Calculations with PBEsol in the unnamed code provided the density and longitudinal speed of sound of the 8 crystals of four elements in the table. Whether each of these crystals can be made is not determined by these calculations, and some are known only on paper.

```
crystal               density (g/cm³)  longitudinal speed of sound (km/s)
LiInSeS (I2_12_12_1)            4.027                               3.739
CdSnAsP (Cc)                    5.290                               4.226
Ga4GeSb2Te (I-42m)              5.473                               4.090
Zr4Ti4CuAg3 (I4mm)              7.217                               4.944
TiPtRuSi2 (I-4m2)               8.905                               5.741
HfNbV2N4 (P3m1)                 9.233                               7.786
FeCoRuGe (F-43m)                9.822                               5.858
Sc2TaNbRu4 (P4/nmm)            10.258                               5.911
```

For most pairs of crystals in the table, the one with the higher longitudinal speed of sound also has the higher density. One deviation concerns CdSnAsP and Ga4GeSb2Te: with 4.226 km/s against 4.090 km/s, CdSnAsP has the higher longitudinal speed of sound, yet its density, 5.290 g/cm³, is lower than the 5.473 g/cm³ of Ga4GeSb2Te.